Density and minimum direct gap for a set of crystals of space group P3m1 that contain oxygen

We calculated the density and minimum direct gap of 11 crystals of space group P3m1 that contain oxygen with PBE, using GPAW 26.7.0. The results are collected in the table. Unlike the other columns, the mean atomic mass is taken from the formula, not from the calculations.

```
crystal,density (g/cm³),minimum direct gap (eV),mean atomic mass (u)
LaYO3,6.017,4.43,55.16
ZrHfSnO6,8.031,3.07,53.82
La2YAlO6,5.666,2.65,48.97
ZrHfGeO6,7.686,2.23,48.70
MgZnCd2O4,5.423,0.21,47.31
ZrHfSiO6,7.165,2.48,43.75
HfTi3O8,2.377,3.43,37.51
BaSrCaMgSi2O8,4.240,4.77,33.82
SiGe3O8,2.501,2.81,31.16
ZrTi3O8,1.918,3.41,30.23
Mg3ZnO4,3.423,2.09,25.29
```

Of the crystals in the table, ZrHfSnO6 has the highest density (8.031 g/cm³) and ZrTi3O8 the lowest (1.918 g/cm³). As a rule, the density is higher where the mean atomic mass is higher, though the rule is not strict. One exception is LaYO3. Its mean atomic mass is higher than that of ZrHfGeO6 (55.16 u against 48.70 u), and still its density, at 6.017 g/cm³, is lower than that of ZrHfGeO6, at 7.686 g/cm³. LaYO3 is less dense than ZrHfGeO6 even though its atoms are heavier. The reason is that they take up more room, with a volume per atom of 15.2 Å³ against 10.5 Å³, and density is the mean atomic mass divided by the volume per atom. La2YAlO6 and ZrHfSiO6 form a further exception. Of the two, La2YAlO6 has the higher mean atomic mass, 48.97 u versus 43.75 u for ZrHfSiO6. Its density, however, is lower: 5.666 g/cm³ for La2YAlO6 and 7.165 g/cm³ for ZrHfSiO6. The volume per atom of La2YAlO6 is 14.4 Å³, that of ZrHfSiO6 only 10.1 Å³. This difference accounts for the lower density of La2YAlO6, despite its heavier atoms, because density is the mean atomic mass divided by the volume per atom. The 4 crystals that contain hafnium have a mean density of 6.315 g/cm³. For the others, the mean is 4.170 g/cm³. Going down a group in the series ZrHfSiO6 7.165 g/cm³, ZrHfGeO6 7.686 g/cm³, ZrHfSnO6 8.031 g/cm³, the density increases at every step.